## Table of volume per atom, Young's modulus, formation energy and bulk modulus for crystals of space group I4/mmm

Using PET-MAD-S 1.6 in UPET, we calculate the volume per atom, Young's modulus, formation energy and bulk modulus for each of 8 crystals of space group I4/mmm. The table shows the values.

| crystal | volume per atom (Å³) | Young's modulus (GPa) | formation energy (eV/atom) | bulk modulus (GPa) |
|---|---|---|---|---|
| Sc2AlN3 | 10.398 | 407 | -1.8650 | 201 |
| Sc2GaN3 | 10.777 | 352 | -1.5064 | 199 |
| Sc2InN3 | 11.762 | 320 | -1.4441 | 189 |
| HfTiV2Zn12 | 14.341 | 149 | -0.1656 | 108 |
| SrCa2F6 | 14.390 | 104 | -4.2584 | 81 |
| CuAgSn | 18.419 | 41 | 0.0934 | 78 |
| Mg5Te4S | 24.822 | 74 | -1.0903 | 45 |
| NaLi2Si | 17.110 | 54 | -0.1164 | 31 |

In most cases, a higher Young's modulus goes with a lower formation energy. Sc2GaN3 and SrCa2F6 go against this tendency. The Young's modulus of Sc2GaN3 is higher (352 GPa against 104 GPa), yet its formation energy is higher (-1.5064 eV/atom against -4.2584 eV/atom). With one element moving down its group, the formation energy rises each time, as the series Sc2AlN3 -1.8650 eV/atom, Sc2GaN3 -1.5064 eV/atom, Sc2InN3 -1.4441 eV/atom shows.